# Aluminium-doped crystals that contain germanium: change in volume per atom, maximum gap near the Fermi level and distance to the site's neighbours

Each row holds one of 17 aluminium-doped crystals that contain germanium, with its change in volume per atom, maximum gap near the Fermi level and distance to the site's neighbours as calculated by PBE in the unnamed plane-wave code.

```
crystal     crystal structure                      defect  change in volume (%)  max. gap near the Fermi level (eV)  mean distance to neighbours (Å)
SiGe                    P-6m2  Al-doped, cell of 36 atoms                 0.600                               0.306                             2.46
ZrHfGe2O8                 I-4  Al-doped, cell of 24 atoms                -0.225                               3.880                             1.81
Si4GeC5                  P3m1  Al-doped, cell of 40 atoms                 0.817                               1.446                             1.99
SiGe3O8                  P2/m  Al-doped, cell of 48 atoms                 0.940                               1.896                             1.91
CaHgGeSe3                 P-6  Al-doped, cell of 36 atoms                -1.958                               0.642                             2.31
Mg2SiGeO6                  R3  Al-doped, cell of 40 atoms                 1.191                               4.328                             1.93
Ge3Sn3N8                  P-6  Al-doped, cell of 28 atoms                 0.719                               0.715                             1.89
Si3GeO8                  Immm  Al-doped, cell of 36 atoms                 1.147                               3.480                             1.89
ZnCdGeSnO6                 R3  Al-doped, cell of 40 atoms                -4.822                               1.597                             1.95
Y2Ge2O7                 Fd-3m  Al-doped, cell of 44 atoms                -0.035                               3.175                             1.94
Li2GeO3                Cmc2_1  Al-doped, cell of 36 atoms                -0.359                               3.470                             1.78
HfGeO4                 I4_1/a  Al-doped, cell of 24 atoms                -0.215                               4.080                             1.81
SiGeO4                   Cmmm  Al-doped, cell of 48 atoms                 0.935                               2.743                             1.90
GeC                  wurtzite  Al-doped, cell of 48 atoms                 0.046                               2.347                             2.01
Si5GeN8                   I-4  Al-doped, cell of 56 atoms                 0.746                               3.316                             1.89
MgGeP2                 Pna2_1  Al-doped, cell of 32 atoms                 0.036                               1.368                             2.37
Si7Ge8Sn                   Cm  Al-doped, cell of 32 atoms                 0.591                               0.276                             2.48
```

In most cases, a crystal whose distance to the site's neighbours is larger has a smaller maximum gap near the Fermi level. Al-doped Y2Ge2O7 and Al-doped Ge3Sn3N8 run against this tendency: Al-doped Y2Ge2O7 has the larger distance to the site's neighbours (1.94 Å against 1.89 Å), yet its maximum gap near the Fermi level is larger (3.175 eV against 0.715 eV). A further exception involves Al-doped Mg2SiGeO6 and Al-doped Li2GeO3. Al-doped Mg2SiGeO6 has the larger distance to the site's neighbours (1.93 Å against 1.78 Å), but its maximum gap near the Fermi level is larger (4.328 eV against 3.470 eV). At 4.328 eV, the maximum gap near the Fermi level of Al-doped Mg2SiGeO6 is the largest in the table. Al-doped Si7Ge8Sn sits at the other end with 0.276 eV. Al-doped Mg2SiGeO6 and Al-doped ZnCdGeSnO6 have nearly the same distance to the site's neighbours (1.93 Å and 1.95 Å) but clearly different maximum gaps near the Fermi level (4.328 eV and 1.597 eV).